Crystals that contain copper: calculated longitudinal speed of sound and Debye temperature

The table below lists the longitudinal speed of sound and Debye temperature of 6 crystals that contain copper, calculated with AM05 in VASP.

```
crystal       structure  longitudinal speed of sound (km/s)  elastic Debye temperature (K)
ScGaCu2O4         P-3m1                               6.356                            450
GaInCu2O4         P-3m1                               5.626                            381
Zn2NiCu            Pmmm                               4.965                            349
NaCu2       cubic Laves                               4.598                            347
Mg2AlCuSe4        I-42m                               4.583                            263
CuSe        zinc blende                               3.921                            167
```

Sorted by longitudinal speed of sound, the crystals stand in exactly the same order as when sorted by Debye temperature, without exception. Longitudinal speed of sound ranges from 3.921 km/s for CuSe up to 6.356 km/s for ScGaCu2O4.